PBE calculations in CP2K give the density of states near the Fermi level and work function of the 12 films with (100) faces listed here. Relaxation of the structures was done separately, with PBEsol.

| crystal | crystal structure | film | DOS within 0.2 eV of the Fermi level (states/eV per atom) | work function (eV) |
|---|---|---|---|---|
| BaMg2Pb2(100) | P4/nmm | 9.9 Å | 0.37 | 3.5 |
| Cu2AuSn(100) | Ama2 | 4.3 Å | 0.41 | 4.5 |
| WSiGe(100) | C2/m | 4.1 Å | 0.50 | 4.9 |
| NbSiAs(100) | P4/nmm | 6.9 Å | 0.58 | 4.6 |
| TiNiSi2(100) | Pmn2_1 | 3.8 Å | 0.61 | 4.5 |
| MoGe2(100) | Pnma | 6.3 Å | 0.63 | 4.7 |
| NiPdGe(100) | Pmn2_1 | 7.8 Å | 0.64 | 4.8 |
| Ta2AsP(100) | Imm2 | 5.0 Å | 0.69 | 4.8 |
| CoPdGe2(100) | Pmn2_1 | 5.1 Å | 0.71 | 4.5 |
| Ni2Si(100) | Pnma | 4.9 Å | 0.75 | 4.9 |
| TaWMo(100) | Fmm2 | 7.9 Å | 0.97 | 4.1 |
| VNi3(100) | I4/mmm | 5.2 Å | 1.42 | 4.5 |

- The density of states near the Fermi level ranges from 0.37 states/eV per atom for BaMg2Pb2(100) to 1.42 states/eV per atom for VNi3(100).
- The density of states near the Fermi level does not follow the work function in any clear way here.
- For the 4 crystals that contain nickel, the mean density of states near the Fermi level is 0.85 states/eV per atom. For the rest it is 0.61 states/eV per atom.